Calculations with PBEsol in GPAW 26.7.0 gave the band gap and volume per atom for 13 crystals that contain sodium, which are tabulated below.

| crystal | structure | band gap (eV) | volume per atom (Å³) |
|---|---|---|---|
| KNa | CsCl type | 0.0 | 51.6 |
| NaAsTeSe | P3m1 | 0.6 | 33.0 |
| NaBBr4 | Cmcm | 4.2 | 30.3 |
| Na2Cd3Se4 | P-43m | 0.9 | 27.6 |
| Na2SrSiS4 | P-42c | 2.1 | 25.4 |
| K3Na3Au6As4 | Cm | 0.3 | 25.0 |
| Na5LiSb2 | P4/mmm | 0.6 | 24.9 |
| Na2Cd3S4 | P-43m | 1.3 | 24.5 |
| Na4SnS4 | P-42_1c | 2.1 | 23.4 |
| NaS | CsCl type | 0.0 | 18.7 |
| KNa2ScF6 | Fm-3m | 5.2 | 17.4 |
| Na4OsSN2 | P4/mmm | 0.0 | 16.1 |
| Na3CuO2 | Ibam | 1.2 | 13.6 |

No clear relation between the band gap and the volume per atom was found in this table. The volume per atom ranged from 13.6 Å³ for Na3CuO2 to 51.6 Å³ for KNa.